## Calculated minimum direct gap, mean nearest-neighbour distance and density for crystals of three elements

The table lists minimum direct gap, mean nearest-neighbour distance and density for 19 crystals of three elements, calculated with PBE in CP2K. Mean atomic mass is listed for reference. It is determined by the formula and not by the calculations.

| crystal | structure | minimum direct gap (eV) | mean nearest-neighbour distance (Å) | density (g/cm³) | mean atomic mass (u) |
|---|---|---|---|---|---|
| Pb5Te2S3 | R-3m | 0.6 | 3.074 | 7.627 | 139 |
| ZrSi4C5 | P3m1 | 0.6 | 1.922 | 3.767 | 26 |
| ScInS3 | P6_3/mmc | 0.9 | 2.553 | 3.607 | 51 |
| LiCuCl2 | R-3m | 1.5 | 2.582 | 3.389 | 35 |
| TiNiSn | half-Heusler | 1.2 | 2.589 | 7.004 | 75 |
| Zr3Sn3N8 | P-6 | 1.0 | 2.067 | 5.005 | 53 |
| AsPS4 | I-4 | 1.2 | 2.142 | 2.494 | 39 |
| Al2BiSb | P-4m2 | 0.5 | 2.736 | 4.990 | 96 |
| HfTiO4 | P-3m1 | 3.4 | 1.851 | 2.957 | 48 |
| TaInO4 | P-4m2 | 3.1 | 2.034 | 8.610 | 60 |
| YClO | P4/nmm | 5.2 | 2.532 | 4.518 | 47 |
| Ga3InP4 | Cm | 0.9 | 2.406 | 4.153 | 56 |
| ZrMoO5 | I4mm | 0.8 | 1.879 | 3.187 | 38 |
| Au2SiS3 | Cc | 1.4 | 2.221 | 5.343 | 86 |
| ScGaO3 | Cm | 2.8 | 1.949 | 4.443 | 33 |
| HfTiO4 | P4/mmm | 1.4 | 2.134 | 7.927 | 48 |
| ZrHfO4 | P-42_1m | 3.7 | 2.091 | 7.189 | 56 |
| AlB5N6 | R3 | 5.7 | 1.599 | 3.415 | 14 |
| AlGaO3 | R32 | 3.8 | 1.918 | 5.080 | 29 |

Crystals with a larger mean nearest-neighbour distance mostly have a higher mean atomic mass as well. Compare LiCuCl2 (mean nearest-neighbour distance 2.582 Å, mean atomic mass 35 u) with TaInO4 (mean nearest-neighbour distance 2.034 Å, mean atomic mass 60 u). Here the crystal with the larger mean nearest-neighbour distance has the lower mean atomic mass. The largest value of mean nearest-neighbour distance is found for Pb5Te2S3, the smallest for AlB5N6. The two values are 3.074 Å and 1.599 Å.